**Electron affinity and minimum direct gap of films that contain oxygen**

Here are 10 films that contain oxygen, each with its electron affinity and minimum direct gap. The numbers come from calculations with HSE06@PBE, run in GPAW 26.7.0. The geometries used here were relaxed in advance with PBE.

```
crystal,crystal structure,film,electron affinity (eV),minimum direct gap (eV)
LiNbO3(10-11),R-3,4.3 Å,3.262,5.16
HfO2(010),Pca2_1,15.1 Å,2.937,5.36
Bi2SeO2(101),I4/mmm,7.5 Å,2.863,2.60
TaNO(010),P2_1/c,10.1 Å,2.263,1.75
ZrHfO4(100),I-4m2,8.0 Å,2.095,6.22
RbLuSO(11-20),R3m,5.5 Å,2.017,2.95
BaO2(001),I4/mmm,10.4 Å,1.603,4.12
ZrO2(100),P4_2/nmc,9.1 Å,1.513,4.90
LaLuO3(11-20),P3m1,5.6 Å,1.287,4.45
BaSrO2(110),P4/mmm,13.6 Å,0.989,3.27
```

In this table, the minimum direct gap and the electron affinity show no clear relation. The minimum direct gap is largest for ZrHfO4(100) (6.22 eV) and smallest for TaNO(010) (1.75 eV).